### Table of distance to the site's neighbours, maximum gap near the Fermi level, change in volume per atom and maximum atomic spin moment for point defects in crystals that contain lanthanum

6 point defects in crystals that contain lanthanum with their distance to the site's neighbours, maximum gap near the Fermi level, change in volume per atom and maximum atomic spin moment, calculated with PBEsol in the unnamed code.

| crystal | crystal structure | defect | mean distance to neighbours (Å) | max. gap near the Fermi level (eV) | change in volume (%) | max. spin moment of an atom (μB) |
|---|---|---|---|---|---|---|
| Ba2LaTaO6 | R-3 | Ti-doped, cell of 40 atoms | 1.974 | 3.28 | −1.0 | 0.126 |
| La2Ti2O7 | Cmc2_1 | Ga-doped, cell of 44 atoms | 1.963 | 2.68 | −0.1 | 0.316 |
| LaNbO4 | I4_1/a | 12.5% Hf | 1.979 | 4.01 | 0.0 | 0.096 |
| La2MgGeO6 | R-3 | Sb-doped, cell of 70 atoms | 2.073 | 3.40 | 2.1 | 0.203 |
| LaAlO3 | R-3c | 25% Ru | 2.013 | 1.85 | 3.3 | 0.598 |
| LaGaO3 | R-3c | Pb-doped, cell of 40 atoms | 2.233 | 2.02 | 4.5 | 0.191 |

Mostly, a crystal with a larger change in volume per atom also has a larger distance to the site's neighbours. Against the trend, Ga-doped La2Ti2O7 has a larger change in volume per atom than Ti-doped Ba2LaTaO6, −0.1 % against −1.0 %, while its distance to the site's neighbours of 1.963 Å is smaller than the 1.974 Å of Ti-doped Ba2LaTaO6. Pb-doped LaGaO3 tops the table in change in volume per atom with 4.5 %, and Ti-doped Ba2LaTaO6 comes last with −1.0 %.